Bulk modulus, maximum zone-centre phonon frequency without LO shift, lattice parameter b and mean nearest-neighbour distance of crystals of space group Pm that contain phosphorus

Here we look at 7 crystals of space group Pm that contain phosphorus. Their bulk modulus, maximum zone-centre phonon frequency without LO shift, lattice parameter b and mean nearest-neighbour distance were calculated with MACE-MPA-0, using MACE, and are given in the table.

| crystal | bulk modulus (GPa) | max. phonon at Γ, no LO shift (cm⁻¹) | b (Å) | mean nearest-neighbour distance (Å) |
|---|---|---|---|---|
| In3SbAsP | 49.92 | 289.61 | 4.421 | 2.660 |
| Al2In2SbP3 | 67.77 | 362.56 | 4.133 | 2.484 |
| AlGaSbP | 65.82 | 401.35 | 4.109 | 2.449 |
| In3AsPN | 71.95 | 450.76 | 4.017 | 2.378 |
| FeCo4W3P4 | 249.66 | 414.90 | 3.580 | 2.253 |
| InB3Sb2P2 | 59.42 | 564.36 | 3.316 | 2.089 |
| Ta2NbPN2 | 161.06 | 404.80 | 3.002 | 2.186 |

Crystals with a larger mean nearest-neighbour distance mostly have a lower maximum zone-centre phonon frequency without LO shift. One case that goes against this is In3AsPN compared with Ta2NbPN2. With a mean nearest-neighbour distance of 2.378 Å against 2.186 Å, In3AsPN has the larger mean nearest-neighbour distance, but its maximum zone-centre phonon frequency without LO shift of 450.76 cm⁻¹ is higher than the 404.80 cm⁻¹ of Ta2NbPN2.